For 18 crystals that contain scandium, the band gaps were calculated with revTPSS, using VASP 6.6.1, and are summarised in the table. All calculations were performed on structures relaxed with PBE. The mean atomic mass follows directly from the formula of each crystal and is not a calculated result.

| crystal | structure | mean atomic mass (u) | band gap (eV) |
|---|---|---|---|
| ScVSi2S2 | P4mm | 36 | 0.0 |
| Sc2GaFe3 | P6_3/mmc | 55 | 0.0 |
| Lu3ScAg4 | Im-3m | 125 | 0.0 |
| ScN | rock salt | 29 | 0.0 |
| YSc4N5 | Immm | 34 | 0.0 |
| Sc3CoBC3 | Cm | 30 | 0.0 |
| NaSc3HgSb3As | R3m | 89 | 0.3 |
| NaSc3HgAs4 | P-43m | 73 | 0.7 |
| ScBiSb2Te3Se3 | Pm | 112 | 0.9 |
| ScGa2B3N6 | P3m1 | 25 | 1.3 |
| Sc3Al4InN8 | R-3m | 29 | 1.4 |
| ScGaN2 | Pmmn | 36 | 1.5 |
| ScInN2 | R-3m | 47 | 1.9 |
| ScAl3N4 | Pm-3m | 23 | 2.1 |
| ScZnGaO4 | R3m | 35 | 2.3 |
| ScGa2InO6 | R3 | 40 | 2.6 |
| ScTaSi2O8 | I-4m2 | 34 | 3.6 |
| LuSc3Al2Ga2O12 | R3 | 35 | 4.4 |

No clear relation between the mean atomic mass and the band gap is found in this table.